Minimum direct gaps for crystals of four elements: calculated values

The following table holds calculated values of the minimum direct gaps for 10 crystals of four elements. The calculations were done with PBE in GPAW. The crystal structures had been relaxed with PBEsol before these calculations were made. No calculation was needed for the mean atomic mass, since it follows from the formula.

\begin{tabular}{lrr}
\hline
crystal & minimum direct gap (eV) & mean atomic mass (u) \\
\hline
Ga6SbAs2P3 (Cm) & 0.36 & 65 \\
FePdAs2Se2 (P2\_1) & 0.54 & 78 \\
CdGe2SnN4 (Cm) & 0.70 & 54 \\
Sc2Ni2SnTe (R3m) & 0.79 & 76 \\
Ta2CuAgO6 (R32) & 0.81 & 63 \\
ZrTiSn2O6 (Pmm2) & 1.53 & 47 \\
BeCdSeS (R3m) & 1.97 & 58 \\
SrTi2SnO6 (P4mm) & 2.18 & 40 \\
SrCaTi2O6 (Pmm2) & 2.32 & 32 \\
Ca2ZrSnO6 (Fm-3m) & 3.86 & 39 \\
\hline
\end{tabular}

A tendency can be seen for the minimum direct gap to be smaller where the mean atomic mass is higher. This does not hold for Ta2CuAgO6 and CdGe2SnN4. The mean atomic mass of Ta2CuAgO6 is higher (63 u against 54 u), but its minimum direct gap is larger, at 0.81 eV against 0.70 eV. For the 5 crystals that contain oxygen, the mean minimum direct gap is 2.14 eV. For the remaining ones, it is 0.87 eV. Of all crystals listed, Ca2ZrSnO6 has the largest minimum direct gap, at 3.86 eV, and Ga6SbAs2P3 the smallest, at 0.36 eV.